The table below lists the density, volume per atom and band gap of 12 crystals that contain zinc, calculated with AM05 in SIESTA. Mean atomic masses were taken from the formulas, not from the calculations.

```
crystal     structure  mean atomic mass (u)  density (g/cm³)  volume per atom (Å³)  band gap (eV)
Zn4S3O          Pm-3m                    47            5.416                 14.32           0.00
LiZn             R-3m                    36            4.379                 13.71           0.00
Cu2ZnSnS4       P-42m                    55            4.588                 19.88           0.00
Zn3AsP           Cmme                    60            5.260                 19.07           0.00
ZnCdCu2O4          Pm                    46            6.101                 12.55           0.00
Zn4Te2SeS        C2/m                    78            6.639                 19.63           0.00
ZnS         rock salt                    49            5.135                 15.76           0.00
Zn3CdO4            Pm                    47            5.976                 12.94           0.41
Zn2Be2Te3S         Cm                    70            5.083                 23.02           1.46
Mg2Zn3O5         Imm2                    32            4.498                 11.99           1.56
MgZnO2         P4/mmm                    30            5.251                  9.62           1.64
MgZnO2         Pmn2_1                    30            4.220                 11.97           1.97
```

Compare the volume per atom and mean atomic mass columns: a larger volume per atom tends to go with a higher mean atomic mass. An exception is LiZn: its volume per atom is larger than that of ZnCdCu2O4 (13.71 Å³ against 12.55 Å³), yet its mean atomic mass is lower (36 u against 46 u).

Mean volume per atom: 12.23 Å³ for the 6 crystals that contain oxygen, 18.51 Å³ for all others. A similar volume per atom does not mean a similar mean atomic mass. Cu2ZnSnS4 and Zn4Te2SeS have a volume per atom of 19.88 Å³ and 19.63 Å³, but a mean atomic mass of 55 u and 78 u.